# Table of maximum zone-centre phonon frequency without LO shift, density and lattice parameter a for crystals of the CsCl type

For 11 crystals of the CsCl type I calculated the maximum zone-centre phonon frequency without LO shift, density and lattice parameter a with LDA, using GPAW. The results are in the table below. I took the mean atomic mass straight from the formula, not from the calculations.

| crystal | max. phonon at Γ, no LO shift (cm⁻¹) | density (g/cm³) | a (Å) | mean atomic mass (u) |
|---|---|---|---|---|
| TiFe | 250 | 7.2 | 2.888 | 52 |
| TiCo | 230 | 7.2 | 2.904 | 53 |
| ZrZn | 182 | 7.5 | 3.255 | 78 |
| LaAg | 107 | 8.0 | 3.709 | 123 |
| GaFe | 271 | 9.1 | 2.835 | 63 |
| NiCu | 284 | 9.7 | 2.758 | 61 |
| GaRh | 192 | 10.9 | 2.977 | 86 |
| CuPd | 229 | 11.2 | 2.934 | 85 |
| YIr | 150 | 12.4 | 3.353 | 141 |
| TiPt | 151 | 13.3 | 3.115 | 121 |
| TaRu | 142 | 15.5 | 3.117 | 141 |

Where the mean atomic mass is higher, the density is usually higher too. LaAg does not fit the trend. Compared with CuPd, its mean atomic mass is higher (123 u against 85 u), while its density is lower (8.0 g/cm³ against 11.2 g/cm³). Volume per atom: 25.5 Å³ for LaAg, 12.6 Å³ for CuPd. This is why LaAg ends up less dense despite its heavier atoms. Density is mass per atom divided by volume per atom, and the volume ratio wins.